**Computed elastic constant C11 and longitudinal speed of sound for crystals that contain indium**

The table below lists elastic constant C11 and longitudinal speed of sound for 10 crystals that contain indium, calculated with PBEsol in VASP.

| crystal | structure | C11 (GPa) | longitudinal speed of sound (km/s) |
|---|---|---|---|
| InB3P4 | I-42m | 225.38 | 8.0 |
| AlInS3 | P6_3/mmc | 121.29 | 5.8 |
| Y3InP4 | Pm-3m | 194.14 | 5.6 |
| NaInO2 | R-3m | 221.77 | 5.6 |
| BaIn2P2 | P6_3/mmc | 97.57 | 4.3 |
| In4SbAs2P | I-42m | 77.26 | 4.0 |
| InAs | rock salt | 151.79 | 4.0 |
| In2SbAs | R3m | 81.71 | 3.7 |
| GaInSb2 | P3m1 | 78.45 | 3.7 |
| In2HgTe4 | I-4 | 37.48 | 2.6 |

Crystals with a higher longitudinal speed of sound tend to have a higher elastic constant C11 as well, though not without exceptions. In4SbAs2P and In2SbAs do not fit the tendency. The longitudinal speed of sound of In4SbAs2P is higher (4.0 km/s against 3.7 km/s), while its elastic constant C11 is lower (77.26 GPa against 81.71 GPa). Elastic constant C11 ranges from 37.48 GPa for In2HgTe4 to 225.38 GPa for InB3P4. Splitting the table, the 3 crystals that contain antimony average 79.14 GPa in elastic constant C11, against 149.92 GPa for all others.